# Crystals that contain lithium, calculated mean nearest-neighbour distance, density and band gap

The table below lists the mean nearest-neighbour distance, density and band gap of 12 crystals that contain lithium, calculated with PBE+D3(BJ) in GPAW 26.7.0. The column for mean atomic mass came from the formula alone, not from the calculations.

| crystal | structure | mean atomic mass (u) | mean nearest-neighbour distance (Å) | density (g/cm³) | band gap (eV) |
|---|---|---|---|---|---|
| Li3GaIn2O6 | C2/m | 34.68 | 2.09 | 5.59 | 2.682 |
| LiBiS2 | P4/mmm | 70.01 | 2.69 | 5.54 | 0.000 |
| Li2BiSbS4 | P4/mmm | 59.11 | 2.66 | 4.86 | 0.000 |
| Li3AlGaInO6 | Cm | 27.36 | 2.01 | 4.83 | 3.332 |
| LiInI2Br2 | P2/m | 89.23 | 2.77 | 4.81 | 1.462 |
| LiAsBr4 | C2/m | 66.91 | 2.66 | 4.23 | 1.935 |
| LiAlI4 | Pban | 90.25 | 2.60 | 4.04 | 2.876 |
| Li2NbPS6 | R3 | 33.01 | 2.17 | 2.82 | 0.687 |
| NaLi2F3 | Immm | 15.64 | 2.03 | 2.69 | 7.596 |
| LiScS2 | P3m1 | 29.00 | 2.39 | 2.37 | 0.706 |
| Li2O | Pn-3m | 9.96 | 1.80 | 1.38 | 2.741 |
| Li4HN | I4_1/a | 7.13 | 1.89 | 1.30 | 1.878 |

The mean nearest-neighbour distance ranged from 1.80 Å for Li2O to 2.77 Å for LiInI2Br2. In most cases, the crystals with the larger mean nearest-neighbour distance also showed the higher mean atomic mass. The trend did not hold for LiBiS2 and LiAlI4: LiBiS2 had the larger mean nearest-neighbour distance (2.69 Å, against 2.60 Å for LiAlI4), but its mean atomic mass, 70.01 u, was lower than that of LiAlI4, 90.25 u. We saw the same kind of deviation for LiScS2 and Li3GaIn2O6. Here LiScS2 showed the larger mean nearest-neighbour distance (2.39 Å, compared with 2.09 Å for Li3GaIn2O6), but the mean atomic mass computed for LiScS2, 29.00 u, was lower than the 34.68 u computed for Li3GaIn2O6.

With PBE+D3(BJ), calculated band gaps usually come out smaller than measured values.